### Films that contain germanium: ionisation energy, electron affinity and band gap

Below are the ionisation energy, electron affinity and band gap of 10 films that contain germanium. They were calculated, not measured. The method was PBE, and the program was CP2K. Before these calculations, all structures were relaxed with PBEsol.

```
crystal         crystal structure              film  ionisation energy (eV)  electron affinity (eV)  band gap (eV)
ZnGeN2(100)                Pna2_1            13.6 Å                     5.5                     4.4           1.13
Si2GeC(100)                Pmn2_1             9.7 Å                     5.0                     4.6           0.35
Ge2TeSe(11-20)                R3m             6.1 Å                     4.9                     4.4           0.51
SiGe2Sn(11-20)                R3m   6.2 Å, H-capped                     4.8                     3.4           1.38
Si3Ge2Sn(010)                Imm2   4.0 Å, H-capped                     4.6                     3.1           1.51
SnGeSiC(11-20)               P3m1             7.4 Å                     4.5                     4.2           0.31
MgGeN2(11-20)                R-3m             5.9 Å                     4.5                     3.7           0.75
GeSnTeSe(010)                  Cm             8.4 Å                     4.5                     3.9           0.56
SiGe5(010)                   Imm2  12.0 Å, H-capped                     4.4                     3.7           0.76
Si2GeSn(11-20)               P3m1   8.1 Å, H-capped                     4.4                     3.1           1.37
```

Split the table into the 5 crystals that contain tin and the others. The mean electron affinity is 3.5 eV in the first group. It is 4.2 eV in the second. The table shows a tendency. A larger band gap usually comes with a smaller electron affinity. ZnGeN2(100) does not fit this pattern when set beside GeSnTeSe(010). Its band gap is larger, 1.13 eV against 0.56 eV. Its electron affinity is larger, 4.4 eV against 3.9 eV.